# Calculated maximum shift of a host atom, outward shift of the neighbours and gap between filled and empty levels of point defects in crystals that contain sulfur

For 10 point defects in crystals that contain sulfur, the maximum shift of a host atom, outward shift of the neighbours and gap between filled and empty levels were calculated with PBEsol using VASP, and the results are gathered in the following table.

\begin{tabular}{lrrrrr}
\hline
crystal & crystal structure & defect & max. shift of a host atom (Å) & mean outward shift of neighbours (Å) & gap between filled and empty levels (eV) \\
\hline
Mg3HgSeS3 & Pm & Hg vacancy, cell of 31 atoms & 0.86 & -0.4 & 1.36 \\
Cd2SeS & R3m & S-on-Se antisite (site 2 of 2), cell of 32 atoms & 0.09 & -0.1 & 0.58 \\
Sn4TeS7 & R3m & S-on-Sn antisite (next to 5 S and 1 Te), cell of 24 atoms & 0.30 & 0.0 & 0.28 \\
In2SeS & – & S-on-Se antisite, sheet, cell of 36 atoms & 0.03 & 0.0 & 1.72 \\
SnSeS & Imma & Sn-on-Se antisite, cell of 24 atoms & 0.50 & 0.0 & 0.00 \\
Pb4Se3S & P4/mmm & Se-on-S antisite, cell of 32 atoms & 0.06 & 0.1 & 0.09 \\
Pb2SeS & R-3m & Se-on-S antisite, cell of 28 atoms & 0.06 & 0.1 & 0.14 \\
FeRuS4 & P2/m & Fe vacancy, +1.5\% biaxial strain in the (010) plane, cell of 23 atoms & 0.10 & 0.1 & 0.00 \\
Mg5ZnS6 & C2/m & Mg-on-S antisite (next to 6 Mg), cell of 24 atoms & 0.26 & 0.2 & 0.00 \\
Na6LiAgS4 & C2/m & Na vacancy (4-fold site), cell of 23 atoms & 0.76 & 0.3 & 0.00 \\
\hline
\end{tabular}

For the 6 crystals that contain selenium, the gap between filled and empty levels averages 0.65 eV, whereas for the remaining crystals it averages 0.07 eV. In most cases, a crystal whose outward shift of the neighbours is larger than that of another has the smaller gap between filled and empty levels of the two, though some pairs depart from this pattern. The Se-on-S antisite in Pb2SeS runs against this tendency: its outward shift of the neighbours of 0.1 Å is larger than that of the Sn-on-Se antisite in SnSeS (0.0 Å), yet its gap between filled and empty levels, 0.14 eV, is larger than the 0.00 eV found for the Sn-on-Se antisite in SnSeS. Another case runs against the trend. Although the outward shift of the neighbours of the S-on-Se antisite in In2SeS is larger than that of the S-on-Se antisite in Cd2SeS (0.0 Å versus -0.1 Å), the gap between filled and empty levels of the S-on-Se antisite in In2SeS is larger, at 1.72 eV compared with 0.58 eV.